### Computed surface energy and work function for films with (001) faces

Listed here are 15 films with (001) faces together with their surface energy and work function, which were computed with PBEsol using Quantum ESPRESSO.

| crystal | crystal structure | film | surface energy (J/m²) | work function (eV) |
|---|---|---|---|---|
| VNiPt(001) | C2/c | 8.5 Å | 2.41 | 5.14 |
| In2AuSb2(001) | P2/c | 11.4 Å | 0.48 | 4.31 |
| Ti(001) | fcc | 8.2 Å | 1.80 | 4.15 |
| TiSi(001) | Pnma | 9.9 Å | 2.71 | 4.14 |
| NaTl(001) | Fd-3m | 5.6 Å | 0.43 | 2.88 |
| RhGe(001) | Pnma | 6.5 Å | 1.81 | 4.69 |
| Pt2Ge3(001) | Pnma | 9.3 Å | 1.36 | 4.70 |
| MoSi2(001) | I4/mmm | 3.9 Å | 2.60 | 4.43 |
| TaNi2(001) | I4/mmm | 15.6 Å | 2.77 | 5.17 |
| FeCo3(001) | C2/c | 6.1 Å | 2.52 | 5.21 |
| GaP(001) | rock salt | 12.7 Å | 0.51 | 4.80 |
| CsSeO4(001) | I4_1/amd | 10.9 Å | 0.10 | 7.46 |
| NiS(001) | rock salt | 4.7 Å | 0.41 | 5.13 |
| WMo2Si6(001) | C222 | 13.2 Å | 2.22 | 4.28 |
| RuSbTe(001) | P2_1/c | 12.1 Å | 1.10 | 4.74 |

The values give no clear sign that the surface energy depends on the work function here. Among the entries, CsSeO4(001) has the largest work function at 7.46 eV, while NaTl(001) has the smallest, at 2.88 eV.